Calculated change in volume per atom and distance to the site's neighbours of point defects in crystals that contain silicon

For each of 12 point defects in crystals that contain silicon, the table gives the change in volume per atom and distance to the site's neighbours as calculated with MACE-MPA-0 in MACE.

| crystal | crystal structure | defect | change in volume (%) | mean distance to neighbours (Å) |
|---|---|---|---|---|
| SiGeO4 | Pmn2_1 | 6.25% N | 0.57 | 1.8152 |
| ZnSiO3 | Imm2 | 16.7% N | 2.29 | 1.8188 |
| Si3N4 | I-43d | O-doped, cell of 28 atoms | 0.42 | 1.8415 |
| Ge2SiN4 | spinel | In-doped, cell of 56 atoms | 2.56 | 2.0994 |
| MnCo2Si | Heusler | 12.5% Fe | −0.23 | 2.4218 |
| Si2GeSn | P3m1 | 25% Ga | 2.14 | 2.5212 |
| SrAuSi3 | I4mm | Zn-doped, cell of 25 atoms | −0.21 | 2.5351 |
| TiSi | Pnma | 6.25% Ge | 0.58 | 2.6066 |
| TiSi2 | Fddd | 25% V | −2.81 | 2.6185 |
| HfTiSi2 | P2_1/m | 12.5% W | −1.55 | 2.6471 |
| Ni3PdSi4 | Pm | 25% In | 9.23 | 2.6666 |
| SiC | P6_3mc | 16.7% As | 20.86 | 2.9116 |

There is no evident connection here between change in volume per atom and distance to the site's neighbours. The largest change in volume per atom in the table belongs to SiC with 16.7% As, at 20.86 %, and the smallest to TiSi2 with 25% V, at −2.81 %.